# Table of effective hole mass and density for crystals that contain platinum

The following entries cover 8 crystals that contain platinum. Their effective hole mass and density are calculated values, obtained with rSCAN in VASP. Unlike the other columns, the mean atomic mass comes from the formula rather than from the calculations.

\begin{tabular}{lrrrr}
\hline
crystal & structure & hole mass (mₑ) & density (g/cm³) & mean atomic mass (u) \\
\hline
K2PtCl6 & P4/mnc & 2.694 & 3.5 & 54 \\
Ti4PdPt3Si2Sn2 & Cmm2 & 0.773 & 8.9 & 98 \\
Ti4PdPt3Sn4 & P-43m & 0.755 & 9.5 & 113 \\
Ti4PdPt3Si4 & P-43m & 0.752 & 8.2 & 83 \\
Ti4PdPt3SiSn3 & R3m & 0.742 & 9.3 & 106 \\
Ti4PdPt3Si3Sn & R3m & 0.736 & 8.6 & 91 \\
HfPtSi & half-Heusler & 0.403 & 12.0 & 134 \\
HfPtGe & half-Heusler & 0.309 & 12.9 & 149 \\
\hline
\end{tabular}

As a rule, though not without exceptions, the crystals whose effective hole mass is larger have the lower density. The tendency does not hold for Ti4PdPt3Sn4 and Ti4PdPt3Si3Sn. With an effective hole mass of 0.755 mₑ, Ti4PdPt3Sn4 exceeds Ti4PdPt3Si3Sn (0.736 mₑ), while its density of 9.5 g/cm³ is higher than the 8.6 g/cm³ of Ti4PdPt3Si3Sn. The effective hole mass ranges from 0.309 mₑ for HfPtGe to 2.694 mₑ for K2PtCl6.

Calculations of this kind do not show whether all of these crystals can be made, and some exist only on paper.